# Iron vacancies, calculated outward shift of the neighbours, maximum atomic spin moment and defect formation energy

The table lists the outward shift of the neighbours, maximum atomic spin moment and defect formation energy of 13 iron vacancies, calculated with r2SCAN in the unnamed plane-wave code.

\begin{tabular}{lrrrrr}
\hline
crystal & crystal structure & defect & mean outward shift of neighbours (Å) & max. spin moment of an atom (μB) & defect formation energy (eV) \\
\hline
CaFeSeO & Pnma & Fe vacancy, cell of 31 atoms & 0.3 & 3.6 & 0.9 \\
FeS2 & Pnnm & Fe vacancy, cell of 47 atoms & 0.1 & 0.6 & 3.0 \\
Cr2FeS4 & spinel & Fe vacancy, cell of 27 atoms & 0.0 & 3.5 & 1.0 \\
GaFe3Co4 & P4/mmm & Fe vacancy (site 3 of 3), cell of 31 atoms & 0.0 & 3.0 & 3.5 \\
Fe2NiPt & Cmmm & Fe vacancy, cell of 31 atoms & 0.0 & 3.2 & 1.7 \\
GaFe3Ge2 & P6/mmm & Fe vacancy, cell of 35 atoms & 0.0 & 2.4 & 1.3 \\
CsFeS2 & Immm & Fe vacancy, cell of 31 atoms & 0.0 & 3.3 & 4.4 \\
FeCo & P2\_1/m & Fe vacancy, cell of 31 atoms & -0.1 & 3.0 & 2.2 \\
ZrFe4P2 & P4\_2/mnm & Fe vacancy, cell of 27 atoms & -0.1 & 2.6 & 1.1 \\
Al3Fe2 & I4/mmm & Fe vacancy, cell of 24 atoms & -0.1 & 1.6 & 0.5 \\
Fe7Pt & Im-3m & Fe vacancy (next to 6 Fe and 2 Pt), cell of 31 atoms & -0.1 & 3.0 & 1.9 \\
KFeSe2 & C2/c & Fe vacancy, cell of 31 atoms & -0.1 & 3.3 & 3.2 \\
Al3Fe5 & Im-3m & Fe vacancy (next to 8 Fe), cell of 31 atoms & -0.3 & 2.9 & 1.5 \\
\hline
\end{tabular}

In this table, the defect formation energy does not follow the maximum atomic spin moment in any clear way. Defect energies are for neutral defects, with atoms exchanged with the pure elements.